The maximum gap near the Fermi level and maximum shift of a host atom of point defects in crystals that contain silicon

Here we turn to 12 point defects in crystals that contain silicon, whose maximum gap near the Fermi level and maximum shift of a host atom were calculated with r2SCAN. All calculations were made in GPAW, and the table below sets out the results.

```
crystal	crystal structure	defect	max. gap near the Fermi level (eV)	max. shift of a host atom (Å)
SiO2	P4_12_12	Si vacancy, cell of 23 atoms	3.801	0.57
SiGe3O8	C2	O vacancy (site 4 of 4), cell of 23 atoms	4.551	0.47
Si5GeN8	Pm	N vacancy (site 2 of 8), cell of 27 atoms	1.661	0.21
Si7Sn	P-43m	Si-on-Sn antisite, cell of 32 atoms	0.570	0.16
Si10GeSn	Cm	Ge interstitial, cell of 37 atoms	0.548	0.15
Si5GeSn2	P-42m	Sn-on-Ge antisite, cell of 32 atoms	0.592	0.14
Si3Ge3N8	C2	N vacancy (site 4 of 4), cell of 27 atoms	1.152	0.11
SiC	P3m1	F interstitial, cell of 41 atoms	2.037	0.09
SiGe5N8	Pm	Si-on-Ge antisite (site 5 of 5), cell of 28 atoms	3.103	0.09
Si6Ge	C2/m	Li interstitial, cell of 29 atoms	0.741	0.09
Si4Ge3	Cm	Si-on-Ge antisite (site 1 of 6), cell of 28 atoms	0.749	0.04
SiGe	Cm	Ge-on-Si antisite (site 1 of 5), cell of 30 atoms	0.746	0.04
```

One looks in vain here for a clear link between the maximum gap near the Fermi level and the maximum shift of a host atom.